We calculated the effective electron mass and band gap of 6 crystals of space group P-6m2 that contain fluorine with LDA, using CP2K 2026.2. The results are listed below. These calculations start from structures relaxed with r2SCAN. The column for mean atomic mass comes from the formula, not from the calculations.

```json
[
  {"crystal": "KMnCO3F", "electron mass (mₑ)": 0.49, "mean atomic mass (u)": 25, "band gap (eV)": 1.894},
  {"crystal": "KCdCO3F", "electron mass (mₑ)": 0.40, "mean atomic mass (u)": 33, "band gap (eV)": 1.613},
  {"crystal": "RbZnCO3F", "electron mass (mₑ)": 0.37, "mean atomic mass (u)": 33, "band gap (eV)": 0.780},
  {"crystal": "RbCaCO3F", "electron mass (mₑ)": 0.56, "mean atomic mass (u)": 29, "band gap (eV)": 4.129},
  {"crystal": "KZnCO3F", "electron mass (mₑ)": 0.39, "mean atomic mass (u)": 26, "band gap (eV)": 1.138},
  {"crystal": "RbCdCO3F", "electron mass (mₑ)": 0.39, "mean atomic mass (u)": 40, "band gap (eV)": 1.390}
]
```

There is a tendency for the band gap to be larger when the effective electron mass is larger.